A table of net spin moment per atom and formation energy for crystals of space group C2/m

Here we have 20 crystals of space group C2/m, and for each one the table lists the net spin moment per atom and formation energy, all calculated with PBEsol in VASP.

| crystal | net moment per atom (μB) | formation energy (eV/atom) |
|---|---|---|
| Fe3Ni | 1.8 | 0.0712 |
| Fe2Co4Ni | 1.7 | 0.0328 |
| FeCo3Ni3Pt | 1.2 | -0.0303 |
| Fe3Ni8Rh | 1.2 | -0.0639 |
| Co4NiPt2 | 1.2 | 0.0077 |
| Co3Ni8Pt | 0.9 | 0.0028 |
| FeNi4Pd2 | 0.9 | 0.0204 |
| CsCrBr3 | 0.8 | -1.2311 |
| SrHfFe4Ge4 | 0.7 | -0.3124 |
| Ni4Pt | 0.6 | -0.0243 |
| Ni5Pt | 0.6 | -0.0118 |
| Zr4VCr2N7 | 0.5 | -1.3685 |
| FeCuS2O8 | 0.4 | -1.2628 |
| Sr2RuBiO6 | 0.3 | -1.9172 |
| CoCu4 | 0.3 | 0.1004 |
| TiNb2VSe8 | 0.2 | -0.7565 |
| ZrHf2VO8 | 0.1 | -3.1817 |
| NaVO2 | 0.0 | -2.1486 |
| CdNi3O4 | 0.0 | -0.6743 |
| MgFeO2 | 0.0 | -1.8082 |

The 6 crystals that contain oxygen have a mean net spin moment per atom of 0.1 μB, and the rest a mean of 0.9 μB. Broadly, crystals with a larger net spin moment per atom also have a higher formation energy, though not every pair follows this. Take Fe3Ni8Rh and CoCu4, though. The net spin moment per atom of Fe3Ni8Rh is larger, 1.2 μB to 0.3 μB, but its formation energy, at -0.0639 eV/atom, is lower than the 0.1004 eV/atom of CoCu4.